11 crystals that contain nickel, degree of spin polarisation near the Fermi level and net spin moment per atom. All values calculated with LDA in VASP 6.6.1. The calculations use structures relaxed earlier with PBEsol.

| crystal | degree of spin polarisation (%) | net moment per atom (μB) |
|---|---|---|
| Ni7Pd (C2/m) | 77.75 | 0.6 |
| Co3Ni3Pd4 (Cm) | 74.62 | 0.9 |
| CoNiPd2 (Pmmm) | 67.84 | 0.8 |
| FeNi3 (I4/mmm) | 63.73 | 1.1 |
| FeNiPt2 (P4/mmm) | 54.64 | 1.1 |
| AlCoNiCu (I-4m2) | 51.93 | 0.2 |
| CoNi2Cu2 (R3m) | 51.42 | 0.4 |
| Ni2Cu (I4/mmm) | 50.84 | 0.3 |
| NiCu3Pt (R3m) | 36.51 | 0.1 |
| ThNi5 (P6/mmm) | 12.07 | 0.1 |
| CoNiW2Si2 (R-3m) | 3.52 | 0.2 |

Degree of spin polarisation near the Fermi level and net spin moment per atom tend to rise together: where degree of spin polarisation near the Fermi level is higher, net spin moment per atom is mostly larger. Ni7Pd and FeNiPt2 depart from this. The degree of spin polarisation near the Fermi level of Ni7Pd is higher (77.75 % against 54.64 %), but its net spin moment per atom is smaller (0.6 μB against 1.1 μB). The 3 crystals that contain palladium have a mean degree of spin polarisation near the Fermi level of 73.40 %, the others one of 40.58 %. Ni7Pd has the highest degree of spin polarisation near the Fermi level in the table (77.75 %), CoNiW2Si2 the lowest (3.52 %).